**Computed values for point defects in crystals that contain silicon: maximum gap near the Fermi level and change in volume per atom**

This table gives 12 point defects in crystals that contain silicon and their maximum gap near the Fermi level and change in volume per atom. All values come from r2SCAN calculations run in the unnamed code.

| crystal | crystal structure | defect | max. gap near the Fermi level (eV) | change in volume (%) |
|---|---|---|---|---|
| SnSiO4 | I-4 | Bi-doped, cell of 30 atoms | 2.014 | 6.45 |
| Si5GeN8 | Pm | S-doped, cell of 28 atoms | 2.472 | 4.98 |
| ZrSiO4 | C2 | 25% Ga | 3.298 | 4.81 |
| SrSiO3 | cubic perovskite | Sn-doped, cell of 40 atoms | 3.304 | 4.44 |
| Si3SnO8 | P2/m | Sb-doped, cell of 48 atoms | 2.813 | 3.89 |
| Mg2SiO4 | spinel | Sb-doped, cell of 56 atoms | 1.616 | 3.63 |
| ZrHfSi2O8 | Cm | 25% V | 1.515 | 2.88 |
| SiO2 | rutile | Ir-doped, cell of 48 atoms | 3.360 | 2.44 |
| SiC | R3m | 3.12% Se | 0.382 | 2.24 |
| SiGe | P1 | As-doped, cell of 48 atoms | 0.667 | −0.04 |
| Si | Cmcm | Co-doped, cell of 60 atoms | 0.303 | −0.44 |
| CdCuAgSiTe4 | I-4 | Au-doped, cell of 40 atoms | 0.549 | −0.94 |

Crystals with a larger change in volume per atom mostly have a larger maximum gap near the Fermi level as well. Bi-doped SnSiO4 goes against this tendency when set beside Ir-doped SiO2. Its change in volume per atom is larger (6.45 % against 2.44 %). Its maximum gap near the Fermi level is smaller (2.014 eV against 3.360 eV). Of the crystals in the table, Bi-doped SnSiO4 has the largest change in volume per atom, at 6.45 %. Au-doped CdCuAgSiTe4 has the smallest, at −0.94 %. Averaged over the 7 crystals that contain oxygen, the change in volume per atom is 4.08 %. Averaged over the others, it is 1.16 %.